Table contents: maximum atomic spin moment and volume per atom of 10 crystals that contain oxygen, from PBE+U calculations performed with VASP.

| crystal | structure | max. spin moment of an atom (μB) | volume per atom (Å³) |
|---|---|---|---|
| Lu4Mn3O10 | I4/mmm | 4.1 | 11.9 |
| Nb2MnCo2O8 | C2/c | 4.6 | 11.9 |
| CaMn2Si2O8 | P1 | 3.9 | 13.0 |
| FeCo3P4O16 | Pm | 4.3 | 11.7 |
| Na5NiO4 | Pmn2_1 | 2.0 | 14.2 |
| Co2CuAs2O8 | P1 | 2.8 | 12.7 |
| LiCrCu2O3 | P4_2/mnm | 3.5 | 11.3 |
| V2Ag5O6 | P-31m | 1.1 | 13.2 |
| Ta2MnFe2O8 | C2/c | 4.6 | 12.1 |
| Ni3Cu2SbO8 | P6_3mc | 1.7 | 10.8 |

No clear relation between volume per atom and maximum atomic spin moment is apparent in this set. The maximum atomic spin moment averages 4.3 μB over the 4 entries that contain manganese and 2.6 μB over all other entries.